Crystals with the rock-salt structure: bulk modulus and lattice parameter a

For 12 crystals with the rock-salt structure, the bulk modulus and lattice parameter a were calculated at the SevenNet-l3i5 level in SevenNet 0.13.0. The results are tabulated below.

| crystal | bulk modulus (GPa) | a (Å) |
|---|---|---|
| NaCl | 24.7 | 5.69 |
| PbSe | 45.9 | 6.22 |
| InSe | 47.0 | 5.94 |
| GdAs | 70.1 | 5.89 |
| ZnS | 88.2 | 5.12 |
| AlP | 102.0 | 5.02 |
| ScN | 199.4 | 4.51 |
| HfN | 259.5 | 4.54 |
| NbC | 296.9 | 4.51 |
| NbN | 301.5 | 4.45 |
| SiC | 303.7 | 4.05 |
| VN | 325.9 | 4.13 |

The bulk modulus was highest for VN (325.9 GPa) and lowest for NaCl (24.7 GPa). A larger lattice parameter a mostly went together with a lower bulk modulus. The trend did not hold for InSe compared with NaCl. Although InSe had the larger lattice parameter a (5.94 Å versus 5.69 Å), its bulk modulus (47.0 GPa) was higher than that of NaCl (24.7 GPa). Of the entries, 4 contain nitrogen. Their mean bulk modulus was 271.6 GPa, against 122.3 GPa for the others.